### Worked example with crystals that contain platinum: band gaps

Below you will find 8 crystals that contain platinum. Their band gaps were calculated with GLLB-SC, and GPAW was the program used. The structures used here were relaxed beforehand with a different method, PBE+D3(BJ). Only the mean atomic mass is not calculated here. It is simply derived from the formula of each crystal. Remember that some of these crystals exist only on paper, and calculations of this kind do not show whether all of them can be made.

```
crystal     structure  mean atomic mass (u)  band gap (eV)
Pt2SnS6         P-31m                 77.91           1.38
PtSn2S6         P-3m1                 69.43           1.22
Zr2PtSnS8        C2/m                 62.73           1.10
PtSnSeS3         P3m1                 81.49           1.08
ZrPtS4           P3m1                 69.09           1.05
Pt2Sn2SeS7       P3m1                 77.58           0.95
PtS2           P6_3mc                 86.40           0.89
TiPtS4           P2/m                 61.86           0.67
```

A quick scan shows that the band gap ranges from 0.67 eV for TiPtS4 up to 1.38 eV for Pt2SnS6. It is worth checking whether mean atomic mass and band gap are related. For these crystals, no clear link can be seen.